**Table of work function and density of states near the Fermi level, films with (010) faces that contain germanium**

This table holds calculated work function and density of states near the Fermi level for 6 films with (010) faces that contain germanium. The method was LDA, and the program was CP2K 2026.2. Geometry relaxation was done separately, using PBEsol.

| crystal | crystal structure | film | work function (eV) | DOS within 0.2 eV of the Fermi level (states/eV per atom) |
|---|---|---|---|---|
| CoNiSiGe(010) | P2_1/m | 8.1 Å | 4.614 | 0.578 |
| Ni2SiGe(010) | Pmc2_1 | 11.3 Å | 4.447 | 0.486 |
| Si4GeC(010) | Imm2 | 7.2 Å | 4.921 | 0.227 |
| Si3Ge4C(010) | Cm | 7.5 Å | 4.605 | 0.126 |
| Ti2SiGe(010) | P2_1/m | 9.1 Å | 4.053 | 0.548 |
| Ni2Ge(010) | Pnma | 7.6 Å | 4.876 | 0.635 |

Top of the range in density of states near the Fermi level: Ni2Ge(010), 0.635 states/eV per atom. Bottom: Si3Ge4C(010), 0.126 states/eV per atom. The density of states near the Fermi level and the work function show no clear relation in this table. Group 1: the 3 crystals that contain nickel, mean density of states near the Fermi level 0.566 states/eV per atom. Group 2: all others, mean density of states near the Fermi level 0.300 states/eV per atom.